### Crystals that contain cobalt compared by transverse speed of sound and volume per atom

For 12 crystals that contain cobalt, we calculated the transverse speed of sound and volume per atom with MACE-MPA-0, using MACE, and collect the results here.

| crystal | structure | transverse speed of sound (km/s) | volume per atom (Å³) |
|---|---|---|---|
| CoNiSn2 | P-3m1 | 2.2 | 17.38 |
| Al2Co | antifluorite | 3.3 | 14.82 |
| MgCd2CoO4 | Cm | 2.1 | 14.55 |
| CoPt | P4/mmm | 2.7 | 13.53 |
| Co10Ag3Pd | Pm | 2.7 | 12.95 |
| Fe2CoPd | P3m1 | 2.2 | 12.93 |
| Fe2CoNi3Pt2 | Pmmm | 2.9 | 12.58 |
| Mn4FeCoGe2 | P-4m2 | 3.1 | 11.87 |
| CoNi2Ru | P3m1 | 3.2 | 11.77 |
| Mg2Co3Cu3C2 | P-4m2 | 3.0 | 11.20 |
| Co3NiSi2 | Pm | 3.6 | 10.66 |
| MnFe2CoB2 | Fmm2 | 4.3 | 8.79 |

Of all entries, CoNiSn2 has the largest volume per atom, at 17.38 Å³, and MnFe2CoB2 the smallest, at 8.79 Å³. Crystals with a higher transverse speed of sound tend to have a smaller volume per atom. Compare Al2Co and Fe2CoPd: Al2Co has the higher transverse speed of sound, 3.3 km/s against 2.2 km/s, yet its volume per atom of 14.82 Å³ is larger than the 12.93 Å³ found for Fe2CoPd.